This table covers 9 films with (010) faces. It shows ionisation energy and band gap. Each value is a PBE0@PBE result from GPAW. Each crystal structure was first relaxed with r2SCAN, then used in these calculations.

```
crystal         crystal structure    film  ionisation energy (eV)  band gap (eV)
BiSI(010)                    Pnma   4.2 Å                     7.3          3.736
Cd2HgTe2S(010)               Imm2   8.9 Å                     6.0          2.303
Cd4PbS5(010)                 C2/m   7.8 Å                     5.9          2.293
Al4As3P(010)                   Cm   7.9 Å                     6.3          3.149
RbK2Cl3(010)                 Immm   9.5 Å                     7.5          6.839
Zn2BeSeS2(010)               Imm2   5.6 Å                     6.8          3.980
AlGaIn4N6(010)                 Cm  15.3 Å                     6.3          2.290
Ga3AlN4(010)                   Cm   6.3 Å                     7.1          4.003
LaTaO4(010)                  P2/c  17.0 Å                     8.3          6.714
```

Of all the crystals here, LaTaO4(010) has the highest ionisation energy. Its value is 8.3 eV. The lowest ionisation energy is that of Cd4PbS5(010), 5.9 eV. There is a tendency here. Crystals with a larger band gap mostly show a higher ionisation energy too. Cd2HgTe2S(010) goes against this. Its band gap is larger than that of AlGaIn4N6(010), 2.303 eV against 2.290 eV. Yet its ionisation energy is lower: 6.0 eV against 6.3 eV.